**Results for crystals that contain sodium: volume per atom and band gap**

For 9 crystals that contain sodium, the volume per atom and band gap were calculated with PBEsol using SIESTA 5.4.2. The results are tabulated below.

| crystal | volume per atom (Å³) | band gap (eV) |
|---|---|---|
| Na2PtH6 (Fm-3m) | 10.6 | 3.34 |
| NaCaBr3 (cubic perovskite) | 34.6 | 3.12 |
| NaO (P-62m) | 12.4 | 1.73 |
| NaBiBr2F2 (P4mm) | 19.3 | 1.51 |
| Na2YS2F (Cmmm) | 21.5 | 1.33 |
| Na2S3 (Cmc2_1) | 20.8 | 1.06 |
| NaOs2O6 (Fd-3m) | 14.2 | 0.00 |
| Na4PdPtAs4 (C2/m) | 22.1 | 0.00 |
| NaFeF3 (Cmcm) | 11.3 | 0.00 |

The volume per atom and the band gap did not follow each other in any clear way here. The volume per atom ranged from 10.6 Å³ for Na2PtH6 up to 34.6 Å³ for NaCaBr3.